# Calculated values: volume per atom and effective hole mass of crystals of three elements

Calculation setup: r2SCAN+D3(BJ), code VASP. The table gives volume per atom and effective hole mass for 13 crystals of three elements. Note on the mass column: it is determined by the formula and involves no calculation.

| crystal | volume per atom (Å³) | hole mass (mₑ) | mean atomic mass (u) |
|---|---|---|---|
| Hg2TeO3 (Pma2) | 19.6 | 0.8 | 96.1 |
| Ga4Te3Se (P-3m1) | 28.9 | 0.2 | 92.6 |
| Ga4TeSe3 (P-3m1) | 25.9 | 0.3 | 80.4 |
| Ba2PbO4 (Pbam) | 17.7 | 1.8 | 78.0 |
| ZrHf4S10 (C2/m) | 22.3 | 0.8 | 75.1 |
| W2MoS6 (Cm) | 17.9 | 0.8 | 72.9 |
| Ga2SeS (P3m1) | 23.0 | 0.4 | 62.6 |
| Ca2PbO4 (Pbam) | 13.7 | 1.8 | 50.2 |
| Zn2SO4 (P2/c) | 13.6 | 0.7 | 32.4 |
| CsK3H4 (Pm-3m) | 25.1 | 0.9 | 31.8 |
| MgCu2F12 (P-4m2) | 12.7 | 1.9 | 25.3 |
| KNO3 (R3m) | 14.4 | 3.4 | 20.2 |
| NaLiC2 (Imm2) | 14.7 | 2.1 | 13.5 |

Effective hole mass ranges from 0.2 mₑ for Ga4Te3Se to 3.4 mₑ for KNO3. Sorting by effective hole mass roughly reverses the order by mean atomic mass, with a larger effective hole mass usually meaning a lower mean atomic mass. Ba2PbO4 and Zn2SO4 do not fit the tendency. The effective hole mass of Ba2PbO4 is larger (1.8 mₑ against 0.7 mₑ), while its mean atomic mass is higher (78.0 u against 32.4 u). For the 3 entries that contain selenium, the average effective hole mass comes to 0.3 mₑ, and for the remainder to 1.5 mₑ.